**Work function and mean nearest-neighbour distance of films with (001) faces from calculation**

The work function and mean nearest-neighbour distance in this table belong to 13 films with (001) faces and result from calculations with PBEsol in Quantum ESPRESSO 7.5.

| crystal | crystal structure | film | work function (eV) | mean nearest-neighbour distance (Å) |
|---|---|---|---|---|
| In(001) | – | 11 Å, In at the surface | 4.062 | 3.293 |
| ScBi(001) | rock salt | 15.0 Å | 4.208 | 2.928 |
| SnAs(001) | rock salt | 17.1 Å | 4.391 | 2.810 |
| AuPd(001) | P2/m | 4.6 Å | 5.485 | 2.791 |
| In4Au(001) | Ccce | 9.6 Å | 3.901 | 2.773 |
| In3Cu2(001) | – | 11 Å, Cu at the surface | 4.087 | 2.707 |
| Mo(001) | bcc | 7.8 Å | 4.071 | 2.635 |
| W(001) | – | 8 Å, W at the surface | 4.427 | 2.514 |
| Sr4AlAuC2(001) | – | 10 Å, Al at the surface | 2.389 | 2.460 |
| TiSi2(001) | Cmcm | 3.6 Å | 4.346 | 2.440 |
| Ti4Si3C(001) | – | 10 Å, C at the surface | 3.230 | 2.310 |
| NiSi(001) | P2_13 | 4.5 Å | 4.753 | 2.272 |
| CoSi(001) | P2_13 | 4.4 Å | 4.723 | 2.264 |

The mean nearest-neighbour distance ranges from 2.264 Å for CoSi(001) up to 3.293 Å for In(001). If you sort by work function, the mean nearest-neighbour distances come out with no clear pattern.